Crystals that contain indium: band gap and effective electron mass

VASP 6.6.1 calculations with PBEsol gave the band gap and effective electron mass of the 12 crystals that contain indium in the table.

```
crystal,band gap (eV),electron mass (mₑ)
GaInB2N4 (Amm2),1.81,0.27
Y2Al3In3N8 (R-3m),1.39,0.43
Cs2In2Br3Cl3 (Fmm2),0.78,0.26
YSc3In2N6 (Pmm2),1.03,0.39
Al2GaIn2Sb5 (C2),0.43,0.03
InAlSb2 (F-43m),0.47,0.04
Y2Sc3InN6 (Cm),0.61,0.34
Ga5In3N8 (Pm),0.76,0.10
Y6ScInN8 (P2/m),0.40,0.21
AlGaIn2Te6 (P1),0.59,0.15
ZnIn2Se4 (Ama2),0.70,0.09
Al5Ga2InSb2As6 (Pm),0.55,0.07
```

Of all entries, GaInB2N4 reaches the largest band gap, 1.81 eV, while Y6ScInN8 has the smallest band gap, 0.40 eV. A larger effective electron mass generally goes with a larger band gap here, though not in every case. Not every pair fits. Although the effective electron mass of Y6ScInN8 is larger than that of ZnIn2Se4 (0.21 mₑ, 0.09 mₑ), its band gap, 0.40 eV, is smaller than the 0.70 eV of ZnIn2Se4. YSc3In2N6 is another exception: its effective electron mass is larger than that of GaInB2N4 (0.39 mₑ against 0.27 mₑ), yet its band gap, 1.03 eV, is smaller than the 1.81 eV of GaInB2N4. Crystals that contain nitrogen (6 in the table) average 1.00 eV in band gap, while the others average 0.59 eV.